Transverse speed of sound, Young's modulus and elastic constant C11 in crystals of space group P4/mmm that contain cobalt

Calculations with PET-OMat-S in UPET gave the transverse speed of sound, Young's modulus and elastic constant C11 of 10 crystals of space group P4/mmm that contain cobalt. The table shows the results.

```
crystal,transverse speed of sound (km/s),Young's modulus (GPa),C11 (GPa)
Al4GaCo5,3.707,235.7,245.99
BeFeCo2,3.599,244.4,317.16
Al6Co3PtRu2,3.332,226.8,243.57
TaCo2Rh,3.238,339.4,366.40
Co2RhW,3.189,345.3,386.40
Al4CoNiCu2,3.186,155.9,175.69
Ti4Co4NiRu,3.181,198.5,258.59
Fe4CoPt5,2.958,338.8,445.02
CoPdSi4,2.832,116.5,206.14
FeCoPd2,2.779,198.9,212.41
```

The lowest Young's modulus belongs to CoPdSi4 (116.5 GPa). The highest belongs to Co2RhW (345.3 GPa). There is a trend between the elastic constant C11 and the Young's modulus. Crystals with a higher elastic constant C11 mostly show a higher Young's modulus. An exception is Ti4Co4NiRu. Its elastic constant C11 of 258.59 GPa is higher than the 243.57 GPa of Al6Co3PtRu2. Its Young's modulus of 198.5 GPa is lower than the 226.8 GPa of Al6Co3PtRu2.